A table of elastic constant C33 and elastic constant C44 for crystals of two elements

This table collects calculated elastic constant C33 and elastic constant C44 for 15 crystals of two elements, obtained with r2SCAN in VASP 6.6.1.

```
crystal          C33 (GPa)  C44 (GPa)
HgS (P3_221)         42.09      15.08
InF3 (R-3c)          77.06      41.98
AuSn (P4/mmm)        89.43       1.04
CaH2 (rutile)        94.02      23.83
CdAg (WC type)      147.37      31.24
Si7C (P-4m2)        199.74      92.81
BeS (wurtzite)      224.71      57.30
InAu2 (I4/mmm)      238.90      16.61
VS (I4_1md)         294.11     108.30
SnC (P6_3mc)        305.54      80.19
Si3C (P3m1)         345.94      78.17
AlNi (R-3m)         362.77      70.46
AlB2 (P6/mmm)       417.62      46.91
NbSi2 (P6_422)      470.16     144.95
MoB2 (P6_3/mmc)     889.18     254.75
```

The elastic constant C44 and the elastic constant C33 tend to rise together: a higher elastic constant C44 usually goes with a higher elastic constant C33. An exception is Si7C, whose elastic constant C44 of 92.81 GPa is higher than that of AlB2 (46.91 GPa), while its elastic constant C33, 199.74 GPa, is lower than that of AlB2, 417.62 GPa. MoB2 has the highest elastic constant C33 in the table, 889.18 GPa, and HgS has the lowest, 42.09 GPa.